### Net spin moments per atom of crystals that contain nickel

The table below lists net spin moments per atom for 10 crystals that contain nickel, calculated with PBEsol in CP2K 2026.2. The structures had been relaxed with PBE beforehand. The average atomic mass column is taken from the chemical formula, not computed.

<table>
<tr><th>crystal</th><th>mean atomic mass (u)</th><th>net moment per atom (μB)</th></tr>
<tr><td>CaNiSi2O6 (C2/c)</td><td>25.09</td><td>0.200</td></tr>
<tr><td>ZnNiSi2O6 (C2/c)</td><td>27.62</td><td>0.200</td></tr>
<tr><td>CdNiSi2O6 (C2/c)</td><td>32.33</td><td>0.200</td></tr>
<tr><td>Ba2NiMoO6 (Fm-3m)</td><td>52.53</td><td>0.200</td></tr>
<tr><td>Fe2Ni (Cmcm)</td><td>56.79</td><td>1.963</td></tr>
<tr><td>Ni3Cu (I4/mmm)</td><td>59.91</td><td>0.421</td></tr>
<tr><td>Ni2Pd (CdI2 type)</td><td>74.60</td><td>0.593</td></tr>
<tr><td>Ni2Pd (P6_3/mmc)</td><td>74.60</td><td>0.595</td></tr>
<tr><td>Mn2NiPt (I4/mmm)</td><td>90.91</td><td>2.210</td></tr>
<tr><td>Ni3Pt (Cu3Au type)</td><td>92.79</td><td>0.616</td></tr>
</table>

Sorting by mean atomic mass roughly sorts by net spin moment per atom as well, with a higher mean atomic mass usually meaning a larger net spin moment per atom. Ni2Pd (CdI2 type) and Fe2Ni do not fit the tendency. The mean atomic mass of Ni2Pd (CdI2 type) is higher (74.60 u against 56.79 u), while its net spin moment per atom is smaller (0.593 μB against 1.963 μB). The 4 crystals that contain oxygen have a mean net spin moment per atom of 0.200 μB, the rest a mean of 1.066 μB.